Below are 17 bismuth-doped crystals. The change in volume per atom, distance to the site's neighbours and substitution energy in the table come from PBEsol calculations run in GPAW 26.7.0.

```
crystal,crystal structure,defect,change in volume (%),mean distance to neighbours (Å),substitution energy (eV)
Cu2ZnSnS4,I-42m,"Bi-doped, cell of 32 atoms",1.367,2.623,1.141
PdPtS2,Pmm2,"Bi-doped, cell of 32 atoms",3.218,2.666,0.667
Si3Ge2SnC2,R3m,"Bi-doped, cell of 32 atoms",1.906,2.333,1.865
CdS,wurtzite,"Bi-doped, cell of 36 atoms",2.178,2.789,3.059
Se,P3_121,"Bi-doped, −2.25% biaxial strain in the (0001) plane, cell of 27 atoms",0.594,2.745,-0.016
SnSeS,I4_1md,"Bi-doped, cell of 24 atoms",1.459,2.792,0.934
Zr3Tl,Pm-3n,"Bi-doped, cell of 32 atoms",0.329,3.126,-0.160
FeCu2SnS4,Fmm2,"Bi-doped, cell of 32 atoms",1.372,2.653,0.751
Si2Sn,I-4m2,"Bi-doped, cell of 30 atoms",0.735,2.677,1.077
PbF2,Immm,"Bi-doped, +1.6% biaxial strain in the (110) plane, cell of 24 atoms",-0.048,2.432,2.308
Si5Ge2C3,Cm,"Bi-doped, cell of 30 atoms",3.194,2.328,1.705
Si5Sn,I-4m2,"Bi-doped, cell of 30 atoms",0.399,2.653,0.982
Si2Ge2SnC,P3m1,"Bi-doped, cell of 24 atoms",3.033,2.669,1.584
Cs2SnI6,Fm-3m,"Bi-doped, cell of 36 atoms",0.576,3.052,0.340
Si9Ge,R3m,"Bi-doped, cell of 40 atoms",1.327,2.623,1.517
CdCuGe,Ima2,"Bi-doped, cell of 24 atoms",3.037,2.816,0.221
Ta2NbWC4,P3m1,"Bi-doped, cell of 32 atoms",2.866,2.388,7.804
```

The distance to the site's neighbours ranges from 2.328 Å for Bi-doped Si5Ge2C3 up to 3.126 Å for Bi-doped Zr3Tl. There is a tendency for the substitution energy to be lower where the distance to the site's neighbours is larger.

Compare Bi-doped CdS with Bi-doped Cu2ZnSnS4: at 2.789 Å against 2.623 Å, the distance to the site's neighbours of Bi-doped CdS is larger, while its substitution energy of 3.059 eV is higher than the 1.141 eV of Bi-doped Cu2ZnSnS4. Averaged over the 4 entries that contain carbon, the distance to the site's neighbours is 2.429 Å. The remaining crystals average 2.742 Å.